### Crystals of four elements: mean nearest-neighbour distance and density

We calculated the mean nearest-neighbour distance and density of 8 crystals of four elements with PET-OMat-S, using UPET, and collected the results in the table below. The mean atomic mass needs no calculation of this kind, since the formula fixes it.

```
crystal      structure  mean nearest-neighbour distance (Å)  mean atomic mass (u)  density (g/cm³)
TiNb2Mo3N6        P3m1                               2.1787                  50.5             8.08
Mn2Al6Cu3Re       C2/m                               2.5808                  54.1             6.62
TiCo2NiSi2      P2_1/c                               2.3269                  46.8             6.37
Ge2Bi2Te4S          Cm                               2.7776                 122.9             6.29
La4MnFe3Si4      I-42m                               2.5545                  74.2             6.03
Zn2GaInO5     P6_3/mmc                               2.0019                  43.9             5.95
Cs2MnTlF6        Fm-3m                               2.3199                  63.9             5.20
Si3Ge8Sn2Pb         Cm                               2.4992                  79.3             5.12
```

The largest mean nearest-neighbour distance in the table belongs to Ge2Bi2Te4S (2.7776 Å), and the smallest to Zn2GaInO5 (2.0019 Å). There is a tendency for a higher mean atomic mass to come with a larger mean nearest-neighbour distance, with some exceptions. The trend does not hold for Si3Ge8Sn2Pb and Mn2Al6Cu3Re. The mean atomic mass is 79.3 u for Si3Ge8Sn2Pb and 54.1 u for Mn2Al6Cu3Re, while the mean nearest-neighbour distance is 2.4992 Å for Si3Ge8Sn2Pb, which is smaller than the 2.5808 Å of Mn2Al6Cu3Re.